## A survey of minimum optical phonon frequency and effective electron mass in crystals that contain oxygen

The table below lists the calculated minimum optical phonon frequency and effective electron mass of 9 crystals that contain oxygen, obtained with HSE06+D3 in VASP.

```
crystal  structure  min. optical phonon at Γ (cm⁻¹)  electron mass (mₑ)
CO2       P4_2/mnm                               88                0.71
CO2           Cmce                               59                0.71
HgO           Pnma                               37                1.32
CO2           Pa-3                               59                0.71
CO2           Pnma                               51                0.73
CSO            R3m                               86                1.47
H4CN2O     P-42_1m                               50                0.78
SeCO           R3m                               77                1.39
SO2           Aea2                               51                2.78
```

At one end of the range sits CO2 (P4_2/mnm), with a minimum optical phonon frequency of 88 cm⁻¹. At the other end is HgO, with 37 cm⁻¹. For these crystals, the minimum optical phonon frequency and the effective electron mass appear to vary independently of each other. H4CN2O and SO2 have nearly the same minimum optical phonon frequency (50 cm⁻¹ and 51 cm⁻¹), yet their effective electron mass values differ clearly, at 0.78 mₑ and 2.78 mₑ.